For 12 crystals that contain hafnium I calculated the density of states near the Fermi level and Fermi velocity with PBE, running the calculations in GPAW. The results are in the table that follows. Before these calculations, I relaxed the crystal structures with r2SCAN. The mean atomic mass is not a result of the calculations. It follows from the formula.

| crystal | DOS within 0.2 eV of the Fermi level (states/eV per atom) | mean Fermi velocity (×10⁵ m/s) | mean atomic mass (u) |
|---|---|---|---|
| HfW (CsCl type) | 1.6 | 5.008 | 181.2 |
| HfW (R-3m) | 1.3 | 4.586 | 181.2 |
| HfW (P4/mmm) | 1.0 | 4.769 | 181.2 |
| HfSi2 (fluorite) | 0.8 | 5.187 | 78.2 |
| HfNbSi2 (R-3m) | 0.6 | 4.008 | 81.9 |
| HfAl (Cmcm) | 0.6 | 4.734 | 102.7 |
| HfTaSi2 (R-3m) | 0.5 | 4.632 | 103.9 |
| HfSi2 (P6/mmm) | 0.5 | 7.586 | 78.2 |
| HfMoN2 (P-6m2) | 0.4 | 4.475 | 75.6 |
| ZrHfSiGe (Pmmm) | 0.4 | 4.376 | 92.6 |
| HfMoC2 (R-3m) | 0.3 | 5.054 | 74.6 |
| HfWC2 (R-3m) | 0.3 | 6.108 | 96.6 |

Of all the crystals here, HfSi2 (P6/mmm) has the highest Fermi velocity (7.586 ×10⁵ m/s), while HfNbSi2 has the lowest (4.008 ×10⁵ m/s). If I sort the crystals by Fermi velocity, the mean atomic masses show no clear pattern along the list.